For 20 crystals of space group I-4m2, I calculated the maximum zone-centre phonon frequency without LO shift, volume per atom and minimum optical phonon frequency with MACE-MPA-0 in MACE, and the results are in the table below.

| crystal | max. phonon at Γ, no LO shift (cm⁻¹) | volume per atom (Å³) | min. optical phonon at Γ (cm⁻¹) |
|---|---|---|---|
| PbBiSbTe4 | 109 | 36.1 | -113 |
| BaNiCuSb2 | 168 | 23.8 | -58 |
| Ge4TeSeS2 | 178 | 22.6 | -113 |
| Cu2AgIr | 200 | 14.1 | 115 |
| Cu2PtRh | 203 | 13.5 | 117 |
| CeGd2O3 | 221 | 19.5 | 76 |
| SrVNiAs2 | 243 | 20.0 | 85 |
| Ga3In2As5 | 243 | 26.1 | 48 |
| Zn3SeS2 | 297 | 21.3 | 72 |
| Si3GeSn2 | 313 | 25.5 | 73 |
| TaAl2Ni | 341 | 14.8 | 111 |
| CaNiAuP2 | 350 | 16.8 | 13 |
| In3AsN2 | 445 | 19.8 | 59 |
| B3Sb2As | 465 | 16.9 | 102 |
| Sc3Ta2N3O4 | 824 | 12.5 | -242 |
| Sc2InBN4 | 846 | 11.2 | -505 |
| ZrTi2NbO8 | 875 | 12.3 | 101 |
| Ta2Al3N3O4 | 939 | 12.0 | -291 |
| NbAlSiGeO8 | 957 | 10.5 | 61 |
| NbAlSi2O8 | 1010 | 10.1 | -28 |

In terms of volume per atom, the range runs from 10.1 Å³ for NbAlSi2O8 up to 36.1 Å³ for PbBiSbTe4. There is a tendency for a higher maximum zone-centre phonon frequency without LO shift to come with a smaller volume per atom. Si3GeSn2 and Cu2AgIr go the other way. The maximum zone-centre phonon frequency without LO shift is 313 cm⁻¹ for Si3GeSn2 and 200 cm⁻¹ for Cu2AgIr, so higher for Si3GeSn2, but the volume per atom of Si3GeSn2 is larger, 25.5 Å³ against 14.1 Å³. A mean volume per atom of 25.6 Å³ holds for the 3 crystals that contain antimony, compared with 16.6 Å³ for the others. In the phonon table, a negative frequency stands for an imaginary one. This means the structure is not stable in this form.